### Films with (100) faces: band gap, ionisation energy and electron affinity

The table contains 11 films with (100) faces together with their band gap, ionisation energy and electron affinity, which were calculated with LDA in Quantum ESPRESSO. Before these calculations, all structures had been relaxed with r2SCAN.

```
crystal       crystal structure             film  band gap (eV)  ionisation energy (eV)  electron affinity (eV)
CsCSN(100)                 Pnma           15.9 Å          4.038                    5.73                    1.69
NaBF4(100)                 Cmcm           10.2 Å          7.757                    9.74                    1.98
Sc3InN4(100)             I4/mmm            4.5 Å          1.305                    4.29                    2.98
HfO2(100)                Pca2_1           10.4 Å          4.123                    7.41                    3.29
SiGe(100)                  Ama2  7.8 Å, H-capped          1.067                    4.69                    3.63
SiC(100)                   C2/m           19.9 Å          0.524                    4.33                    3.80
GaB2N3(100)                Imm2            8.2 Å          2.053                    6.10                    4.05
SiO2(100)                rutile           12.6 Å          4.705                    8.80                    4.10
PbHBrO(100)                Pnma           10.9 Å          2.679                    6.82                    4.14
Cd2TeSe(100)             Pmn2_1            8.9 Å          1.224                    5.68                    4.46
V2O5(100)                  Pmmn            3.5 Å          2.420                    7.99                    5.57
```

When the crystals were compared, those with a higher ionisation energy mostly also had a larger band gap. The trend was broken by SiGe(100) and Sc3InN4(100): although the ionisation energy of SiGe(100) (4.69 eV) was higher than that of Sc3InN4(100) (4.29 eV), its band gap (1.067 eV) was smaller than that of Sc3InN4(100) (1.305 eV). A second departure from the tendency appeared for V2O5(100) against CsCSN(100). The higher ionisation energy belonged to V2O5(100) (7.99 eV, compared with 5.73 eV for CsCSN(100)), but the band gap we calculated for V2O5(100) (2.420 eV) is smaller than that for CsCSN(100) (4.038 eV). NaBF4(100) had the highest ionisation energy of all the crystals, 9.74 eV, whereas the ionisation energy of Sc3InN4(100) was the lowest, 4.29 eV. Averaged over the 4 crystals that contain oxygen, the ionisation energy was 7.76 eV. For the other crystals it was 5.79 eV.